Computed minimum direct gaps for crystals of space group Amm2

For 6 crystals of space group Amm2, we calculated the minimum direct gaps with RS-DDH, using VASP. The results are collected in the table below. Prior to these calculations, the structures were relaxed with HSE06. The mean atomic mass is given for reference and follows from the formula, not from the calculations.

```json
[
  {"crystal": "Al3BP4", "mean atomic mass (u)": 26.96, "minimum direct gap (eV)": 1.685},
  {"crystal": "Al3GaP4", "mean atomic mass (u)": 34.32, "minimum direct gap (eV)": 2.251},
  {"crystal": "Li8SnPbO8", "mean atomic mass (u)": 28.30, "minimum direct gap (eV)": 4.535},
  {"crystal": "Al3InP4", "mean atomic mass (u)": 39.96, "minimum direct gap (eV)": 2.154},
  {"crystal": "Li8ZrSnO8", "mean atomic mass (u)": 21.86, "minimum direct gap (eV)": 6.254},
  {"crystal": "Li8SiSnO8", "mean atomic mass (u)": 18.35, "minimum direct gap (eV)": 6.742}
]
```

A higher mean atomic mass is mostly accompanied by a smaller minimum direct gap in this set, though not in every case. Al3GaP4 runs against this trend. Its mean atomic mass is higher than that of Al3BP4 (34.32 u against 26.96 u), yet its minimum direct gap is larger (2.251 eV against 1.685 eV).